Calculated values of the band gap, formation energy, volume per atom and density are reported for 13 crystals that contain sulfur. All calculations were performed with GPAW 26.7.0 at the revPBE level.

```
crystal    structure  band gap (eV)  formation energy (eV/atom)  volume per atom (Å³)  density (g/cm³)
KNbS3            R3m            0.7                       -0.93                 25.09            3.021
MgZn2SeS2       P3m1            1.6                       -0.94                 22.85            3.611
Ge2Se3S           C2            1.9                       -0.26                 30.35            3.777
MgSnS2        P4/mmm            0.0                       -0.75                 22.21            3.871
ZnIn2S4       spinel            1.1                       -0.57                 22.57            4.448
MgSnSeS          R3m            0.6                       -0.76                 23.65            4.459
MgPbSeS          R3m            0.9                       -0.85                 24.39            5.829
MgPb2SeS2       Immm            0.7                       -0.72                 25.54            6.305
Hf3P2S3        P-62m            0.0                       -1.07                 19.90            7.236
Hf3AsPS3         P-6            0.0                       -1.06                 20.44            7.489
Pb4TeSe2S     I4/mmm            0.4                       -0.47                 31.45            7.566
HfS         wurtzite            0.0                       -0.93                 21.26            8.223
HfS          WC type            0.0                       -1.40                 17.53            9.972
```

The densities range from 3.021 g/cm³ for KNbS3 to 9.972 g/cm³ for HfS (WC type). As a general tendency, crystals whose band gap is larger have a lower density. One counterexample is found in MgPb2SeS2, whose band gap is larger than that of MgSnS2 (0.7 eV against 0.0 eV) while its density is higher (6.305 g/cm³ against 3.871 g/cm³). Another deviation is observed for ZnIn2S4 relative to KNbS3. The band gap of ZnIn2S4 is larger, at 1.1 eV compared with 0.7 eV, whereas its density is higher, at 4.448 g/cm³ compared with 3.021 g/cm³. The 4 crystals that contain hafnium show a mean density of 8.230 g/cm³, compared with 4.765 g/cm³ for the remaining ones.